# Calculated band gaps of crystals of space group P2_1/m

The table below lists the calculated band gaps of 14 crystals of space group P2_1/m, obtained with HSE06 in VASP. All calculations start from structures that had already been relaxed with PBE+D3(BJ). Unlike the other columns, the mean atomic mass comes from the formula alone rather than from the calculations.

```
crystal,band gap (eV),mean atomic mass (u)
W2SeS3,1.4,90
TiS3,1.1,36
Cu2BiSbTe4,0.5,121
Sn2SeS3,1.5,69
ZrS3,1.9,47
BiSbTe3,0.4,143
W2TeSe3,1.1,122
Cu2BiSbS4,1.2,73
SnSeS,1.5,77
HfTiBr2N2,2.2,69
Bi2TeSeS,0.6,131
WMoTe4,0.0,132
Mo2TeS3,0.9,69
HfS3,1.9,69
```

In this set the mean atomic mass and the band gap pull in opposite directions: where the mean atomic mass is higher, the band gap is mostly smaller. Not every crystal follows this pattern. Compare W2SeS3 and Mo2TeS3, whose mean atomic mass values are 90 u and 69 u, respectively. Although the mean atomic mass of W2SeS3 is higher, its band gap (1.4 eV) is larger than that of Mo2TeS3 (0.9 eV).

The tendency fails for SnSeS and TiS3 too. Here SnSeS is the one with the higher mean atomic mass, 77 u as opposed to 36 u, while its band gap is larger than that of TiS3 (1.5 eV and 1.1 eV). Of all entries, HfTiBr2N2 shows the largest band gap, 2.2 eV, and WMoTe4 the smallest, 0.0 eV. The 6 crystals that contain tellurium have a mean band gap of 0.6 eV, compared with 1.6 eV for the rest.